This table holds the calculated volume per atom and minimum direct gap of 14 crystals that contain copper. The calculations were done in VASP at the r2SCAN level. No calculation is involved in the mean atomic mass. It is fixed by the formula.

```
crystal             volume per atom (Å³)  mean atomic mass (u)  minimum direct gap (eV)
LiCuCl2 (R-3m)                     16.52                 35.35                    2.722
CuCSN (P6_3mc)                     16.94                 30.41                    2.705
ScCuS2 (P-4m2)                     20.92                 43.16                    2.029
ScGaCu2O4 (Imm2)                   11.92                 38.22                    1.796
CsCuMoS4 (F-43m)                   37.62                 60.09                    1.698
CsCuO (I4/mmm)                     24.60                 70.82                    1.330
NaCuO2 (Cmcm)                      12.85                 29.63                    1.148
CuAgSb2S4 (Pmn2_1)                 22.36                 67.90                    0.992
CuBr (wurtzite)                    22.62                 71.72                    0.932
CaCu2GeTe4 (I-42m)                 30.39                 93.77                    0.926
LuZnCuAs2 (P3m1)                   18.91                 90.75                    0.882
NaCu2SbS4 (I-42m)                  21.65                 50.01                    0.572
CdCu2SnS4 (I-42m)                  21.21                 60.81                    0.314
ZnCu2SnSe3S (P1)                   22.24                 72.52                    0.198
```

Looking at the minimum direct gap column, the values range from 0.198 eV for ZnCu2SnSe3S up to 2.722 eV for LiCuCl2. The mean atomic mass and the minimum direct gap tend to move in opposite directions: where the mean atomic mass is higher, the minimum direct gap is usually smaller. ScCuS2 and NaCuO2 go against this tendency. With a mean atomic mass of 43.16 u, ScCuS2 is above NaCuO2 (29.63 u), while the minimum direct gap of ScCuS2, 2.029 eV, is larger than that of NaCuO2, 1.148 eV. The mean atomic mass is almost equal for CsCuMoS4 (60.09 u) and CdCu2SnS4 (60.81 u). Their minimum direct gap differs clearly, with 1.698 eV against 0.314 eV.